Crystals that contain lithium, calculated volume per atom and Fermi velocity

Using SIESTA with PW91, we computed the volume per atom and Fermi velocity of 15 crystals that contain lithium. The table gives the values. The mean atomic mass in the table was taken from the formula, not calculated.

```
crystal,structure,mean atomic mass (u),volume per atom (Å³),mean Fermi velocity (×10⁵ m/s)
LiHg,CsCl type,103.8,17.335,12.1
LiZnPd2,Heusler,71.3,13.787,10.5
LiAg,NiAs type,57.4,16.609,10.5
LiAg,CsCl type,57.4,15.688,10.3
LiAg2Ge,Heusler,73.8,16.805,9.9
Li2InPd,F-43m,58.8,16.656,8.7
LiPd2Sn,Heusler,84.6,16.242,8.7
LiMgAuSn,F-43m,86.7,18.928,8.6
LiMg2Ge,Heusler,32.0,19.410,7.7
LiPd2Sb,Heusler,85.4,16.463,7.7
LiZrPt2,Heusler,122.1,16.599,7.3
LiPd2Ge,Heusler,73.1,14.239,7.2
Li2InNi,F-43m,46.8,15.011,6.6
LiLaAg2,P4/mmm,90.4,23.134,5.2
Li2Sc,I4/mmm,19.6,20.237,2.6
```

Across the table, the Fermi velocity gave no clear indication of the volume per atom. The highest Fermi velocity in the table was found for LiHg, at 12.1 ×10⁵ m/s. The lowest Fermi velocity was that of Li2Sc, at 2.6 ×10⁵ m/s.